The 12 crystals that contain oxygen below are listed with their effective electron mass and minimum direct gap, computed by WC in Quantum ESPRESSO. The geometries were taken from a prior relaxation with PBE. The mean atomic mass is not a calculated result. It follows from the chemical formula.

| crystal | structure | electron mass (mₑ) | minimum direct gap (eV) | mean atomic mass (u) |
|---|---|---|---|---|
| Ta4AgBiO12 | P-1 | 3.74 | 2.6 | 68.48 |
| ZrHf3O8 | C222 | 0.64 | 4.3 | 62.89 |
| Ba2TiPbO6 | Fm-3m | 0.36 | 1.3 | 62.57 |
| Ba2HfTiO6 | Fm-3m | 0.66 | 2.4 | 59.70 |
| ZrHfO4 | P-4m2 | 0.86 | 4.3 | 55.62 |
| Ba2ZrTiO6 | Amm2 | 0.70 | 3.1 | 50.97 |
| ZrHfGe2O8 | I-4 | 0.79 | 3.9 | 45.25 |
| YGaO3 | R-3c | 0.48 | 3.6 | 41.33 |
| Ca2ZrSnO6 | P4/mmm | 0.32 | 2.8 | 38.61 |
| YScO3 | R-3c | 0.63 | 3.7 | 36.37 |
| NaLiNb2O6 | R3 | 1.46 | 3.2 | 31.17 |
| ZrTi3O8 | C222 | 0.66 | 2.2 | 30.23 |

Within this set, the minimum direct gap gives no useful indication of the effective electron mass. Averaged over the 4 crystals that contain titanium, the minimum direct gap is 2.2 eV. The average over the others is 3.5 eV.